This table holds calculated values for 13 crystals that contain arsenic. It gives their density, volume per atom and formation energy. PBEsol in VASP 6.6.1 was used. The mean atomic mass is not a calculated result. It follows from the formula.

```
crystal,structure,mean atomic mass (u),density (g/cm³),volume per atom (Å³),formation energy (eV/atom)
In4SbAs3,Cm,100.73,5.615,29.786,-0.150
GaBiAsP,Pmm2,96.15,5.890,27.108,0.106
Ga4InSb2As3,Cm,86.20,5.500,26.023,-0.196
Al3InSb3As,Cm,79.50,4.588,28.770,-0.145
GaIn2As2N,Cm,77.20,5.973,21.464,-0.127
Ga3InBAs5,R3m,70.94,5.376,21.912,-0.073
Ga4In2AsP5,Cm,61.53,4.606,22.179,-0.283
Ga2AsP,Cm,61.34,4.778,21.318,-0.341
Li2BiAsO6,R3,39.38,5.945,10.998,-1.471
Al4Ga4AsN7,Cm,34.99,4.800,12.103,-0.803
NaAsF4,Pmn2_1,28.98,3.963,12.143,-2.236
AsP2N5,Cm,25.86,4.244,10.120,-0.085
Na2AsPH8O10,Pm,14.54,2.433,9.924,-1.507
```

The largest value of the volume per atom is 29.786 Å³, for In4SbAs3. The smallest is 9.924 Å³, for Na2AsPH8O10. The mean atomic mass and the volume per atom tend to rise together. A higher mean atomic mass mostly goes with a larger volume per atom. Compare GaIn2As2N and Ga4In2AsP5. GaIn2As2N has a higher mean atomic mass, 77.20 u against 61.53 u. Yet its volume per atom is smaller, 21.464 Å³ against 22.179 Å³. The mean volume per atom is 28.193 Å³ for the crystals that contain antimony. There are 3 of them. The mean for all other crystals is 16.927 Å³. Not every crystal in this list may be possible to make. The calculations do not decide this. Some exist only on paper.